The table below lists substitution energy and density of states near the Fermi level for 15 gold-doped crystals. All values were calculated with r2SCAN in GPAW.

| crystal | crystal structure | defect | substitution energy (eV) | DOS within 0.4 eV of the Fermi level (states/eV per atom) |
|---|---|---|---|---|
| PtRu2 | R32 | Au-doped, cell of 24 atoms | 1.324 | 1.147 |
| HfZn2 | cubic Laves | Au-doped, cell of 24 atoms | -0.268 | 0.846 |
| Zr2Ag | I4/mmm | Au-doped, cell of 27 atoms | -1.102 | 0.656 |
| PdSe2 | Pa-3 | Au-doped, cell of 24 atoms | 0.988 | 0.543 |
| CaMg3 | Fm-3m | Au-doped, cell of 32 atoms | -0.777 | 0.473 |
| Li2InNi | F-43m | Au-doped, cell of 32 atoms | -0.595 | 0.435 |
| Mg | fcc | Au-doped, cell of 27 atoms | -1.087 | 0.430 |
| In2Pt | antifluorite | Au-doped, cell of 24 atoms | 0.800 | 0.389 |
| AlCu3Pt4 | I4/mmm | Au-doped, cell of 32 atoms | 0.475 | 0.372 |
| SrCu2As2 | I4/mmm | Au-doped, cell of 25 atoms | 0.295 | 0.325 |
| Al2CuPt | P4mm | Au-doped, cell of 32 atoms | 1.097 | 0.299 |
| Li2AgSn | F-43m | Au-doped, cell of 32 atoms | -0.683 | 0.251 |
| Al3Cu2 | P-3m1 | Au-doped, cell of 30 atoms | -0.230 | 0.235 |
| CoNiSi4 | P4/mmm | Au-doped, cell of 24 atoms | 2.529 | 0.157 |
| NaZnSb | P4/nmm | Au-doped, cell of 24 atoms | 0.154 | 0.150 |

Here the density of states near the Fermi level and the substitution energy appear largely unrelated. Among these crystals, Au-doped PtRu2 has the highest density of states near the Fermi level (1.147 states/eV per atom) and Au-doped NaZnSb the lowest (0.150 states/eV per atom). All defects are treated as neutral, with energies given for exchange of atoms with the pure elements.